I calculated the elastic constant C12, shear modulus and mean nearest-neighbour distance of 10 crystals with the half-Heusler structure with PBE, using VASP, and the values are collected in the table below.

<table>
<tr><th>crystal</th><th>C12 (GPa)</th><th>shear modulus (GPa)</th><th>mean nearest-neighbour distance (Å)</th></tr>
<tr><td>LiMgBi</td><td>28.05</td><td>15.0</td><td>2.8394</td></tr>
<tr><td>ZrCoAs</td><td>92.52</td><td>81.1</td><td>2.5284</td></tr>
<tr><td>ScPdSb</td><td>76.32</td><td>45.8</td><td>2.7625</td></tr>
<tr><td>VNiSi</td><td>129.95</td><td>72.5</td><td>2.3735</td></tr>
<tr><td>RuMoSi</td><td>176.34</td><td>75.8</td><td>2.5138</td></tr>
<tr><td>LiAgS</td><td>38.61</td><td>19.0</td><td>2.6015</td></tr>
<tr><td>CoPtSi</td><td>128.61</td><td>73.0</td><td>2.4230</td></tr>
<tr><td>VFeSb</td><td>100.67</td><td>60.1</td><td>2.5076</td></tr>
<tr><td>LaPtBi</td><td>49.83</td><td>32.6</td><td>3.0171</td></tr>
<tr><td>LiMgAl</td><td>26.13</td><td>5.5</td><td>2.7260</td></tr>
</table>

- The spread in elastic constant C12 is set by RuMoSi, at 176.34 GPa, and LiMgAl, at 26.13 GPa.
- Where the elastic constant C12 is higher, the shear modulus is mostly higher as well.
- Compare VNiSi with ZrCoAs. The elastic constant C12 of VNiSi is 129.95 GPa, that of ZrCoAs 92.52 GPa, but the shear modulus of VNiSi, 72.5 GPa, is lower than that of ZrCoAs, 81.1 GPa.